### Computed mean nearest-neighbour distance and surface energy for a set of films that contain sulfur

The following table reports calculated mean nearest-neighbour distance and surface energy for 13 films that contain sulfur, obtained with SevenNet-l3i5 in SevenNet.

```
crystal           crystal structure    film  mean nearest-neighbour distance (Å)  surface energy (J/m²)
Hg3TeSeS(11-20)                P3m1   6.7 Å                                2.641                  0.107
BaAg2SnS4(001)                 I222   8.3 Å                                2.535                  0.164
Cd2SeS(11-20)                  R-3m   4.0 Å                                2.534                  0.274
MnFeSeS(11-20)                  R3m   7.0 Å                                2.349                  0.279
MgSnPb4S6(110)                 P2/m   7.2 Å                                2.615                  0.289
Na3LiS4(11-20)                P-6m2   6.5 Å                                2.417                  0.319
NiS(11-20)                      R3m  14.1 Å                                2.214                  0.319
Ba2S3(110)                   I4_1md   6.2 Å                                2.677                  0.338
MgCd3Se3S(11-20)                R3m  10.6 Å                                2.571                  0.339
CaSO4(110)                    F-43m   9.0 Å                                1.588                  0.421
LaCuSO(100)                  P4/nmm   7.9 Å                                2.281                  0.650
Pd4S(100)                   P-42_1c   5.1 Å                                2.342                  0.689
GdS(110)                  rock salt   5.9 Å                                2.739                  1.001
```

Among the crystals considered, GdS(110) has the highest surface energy (1.001 J/m²), whereas Hg3TeSeS(11-20) has the lowest surface energy (0.107 J/m²). The surface energy does not follow the mean nearest-neighbour distance in any clear way across the table.

The mean nearest-neighbour distance of MnFeSeS(11-20) (2.349 Å) is close to that of Pd4S(100) (2.342 Å), while the surface energy of MnFeSeS(11-20) (0.279 J/m²) departs clearly from that of Pd4S(100) (0.689 J/m²). The 4 crystals that contain selenium have a mean surface energy of 0.250 J/m², compared with 0.466 J/m² for the remaining crystals.